We calculated the change in volume per atom and distance to the site's neighbours of 7 point defects in crystals that contain cobalt with CHGNet 0.3.0 in the chgnet package and list the results below.

| crystal | crystal structure | defect | change in volume (%) | mean distance to neighbours (Å) |
|---|---|---|---|---|
| TiCo2 | cubic Laves | 12.5% Zr | 1.9 | 2.874 |
| CoCu2Ag | P3m1 | 25% Fe | 0.4 | 2.689 |
| Co2Pd | I4/mmm | 20% Cu | −2.0 | 2.617 |
| Co | hcp | 6.25% Pt | 3.0 | 2.570 |
| Hf2CoCuGe2 | R3m | Ni-doped, cell of 24 atoms | 0.1 | 2.547 |
| FeCo2Si | Heusler | Pt-doped, cell of 32 atoms | 1.4 | 2.546 |
| Mg2CoO4 | spinel | Pd-doped, cell of 28 atoms | 2.5 | 1.979 |

No crystal in the table exceeds TiCo2 with 12.5% Zr in distance to the site's neighbours, at 2.874 Å, and none falls below Pd-doped Mg2CoO4, at 1.979 Å. No consistent trend links the change in volume per atom to the distance to the site's neighbours here. The distance to the site's neighbours is 2.570 Å for Co with 6.25% Pt and 2.547 Å for Ni-doped Hf2CoCuGe2, nearly equal, whereas the change in volume per atom is clearly different at 3.0 % and 0.1 % respectively.